Calculations with HSE06 in VASP provided the band gaps of the 11 crystals that contain gallium in the table. The structures used in these calculations had previously been relaxed with PBE. The mean atomic mass is not a calculated result but follows directly from the chemical formula.

```
crystal,mean atomic mass (u),band gap (eV)
ScGa2B3N6 (P3m1),25,2.547
YSc4GaN6 (P2/m),35,1.369
Al3Ga2P5 (I-4m2),38,2.292
Al2GaInCu4O8 (P2/m),39,2.520
ScGaIn2N4 (P3m1),50,1.813
Ga7As2P5 (R3m),57,1.930
GaBiO3 (R-3c),65,3.457
Ga4As3P (P3m1),67,1.314
Ga2SbN (P3m1),69,0.000
GaInAsP (Pmc2_1),73,1.130
Ga3Sb2P (I-4m2),81,0.689
```

GaBiO3 has the largest band gap of all entries, 3.457 eV, while Ga2SbN has the smallest band gap, 0.000 eV. In general, the mean atomic mass is lower where the band gap is larger. Although the band gap of GaBiO3 (3.457 eV) is larger than that of YSc4GaN6 (1.369 eV), the mean atomic mass of GaBiO3 (65 u) is higher than that of YSc4GaN6 (35 u).